Density and c-axis thermal expansion coefficient at 300 K of crystals of space group R-3m

We report the density and c-axis thermal expansion coefficient at 300 K of 14 crystals of space group R-3m, calculated at the PBEsol level with Quantum ESPRESSO.

\begin{tabular}{lrr}
\hline
crystal & density (g/cm³) & c-axis thermal expansion coefficient at 300 K (×10⁻⁶/K) \\
\hline
NaYS2 & 3.31 & 26.5 \\
LiYS2 & 3.39 & 29.4 \\
RbYS2 & 3.75 & 19.3 \\
KLaO2 & 4.79 & 24.3 \\
Sr2IN & 5.04 & 16.6 \\
NaCoO2 & 5.08 & 16.2 \\
RbYO2 & 5.13 & 16.0 \\
RbLaO2 & 5.51 & 21.0 \\
NaSbN2 & 5.68 & 18.3 \\
ScGaN2 & 5.76 & 10.6 \\
AlNi & 5.84 & 8.2 \\
BaHgO2 & 6.53 & 4.6 \\
ScInN2 & 6.60 & 9.4 \\
CdHgO2 & 8.76 & 4.5 \\
\hline
\end{tabular}

The c-axis thermal expansion coefficient at 300 K is largest for LiYS2 (29.4 ×10⁻⁶/K) and smallest for CdHgO2 (4.5 ×10⁻⁶/K). Crystals with a higher density tend to have a smaller c-axis thermal expansion coefficient at 300 K. For RbLaO2 and Sr2IN the pattern is reversed: RbLaO2 leads in density (5.51 g/cm³ against 5.04 g/cm³), yet its c-axis thermal expansion coefficient at 300 K is larger (21.0 ×10⁻⁶/K against 16.6 ×10⁻⁶/K). The mean c-axis thermal expansion coefficient at 300 K comes to 25.1 ×10⁻⁶/K across the 3 crystals that contain sulfur, and to 13.6 ×10⁻⁶/K across the others.